The minimum direct gap and electron affinity of films that contain nitrogen

Here we look at 7 films that contain nitrogen. For each one, the table gives the minimum direct gap and electron affinity as calculated with PW91 using GPAW 26.7.0. For the geometry, the structures were taken as relaxed earlier with PBE.

\begin{tabular}{lrrrr}
\hline
crystal & crystal structure & film & minimum direct gap (eV) & electron affinity (eV) \\
\hline
Ga2PN(11-20) & P3m1 & 5.3 Å & 1.2 & 4.46 \\
GaN(110) & zinc blende & 4.8 Å & 1.8 & 4.40 \\
Si15P2N18(0001) & – & 7 Å, P at the surface & 1.7 & 4.37 \\
Si15As2N18(0001) & – & 7 Å, As at the surface & 1.3 & 4.23 \\
Si3N4(0001) & P6\_3/m & 7.3 Å & 1.9 & 3.94 \\
Sc2AlN3(001) & I4/mmm & 13.1 Å & 0.2 & 2.94 \\
Li4IN(11-20) & R-3m & 5.8 Å & 1.7 & 1.98 \\
\hline
\end{tabular}

Among these crystals, Ga2PN(11-20) has the largest electron affinity (4.46 eV). The smallest value, 1.98 eV, is found for Li4IN(11-20). A first guess might be that minimum direct gap and electron affinity go together, but in this table they show no clear relation.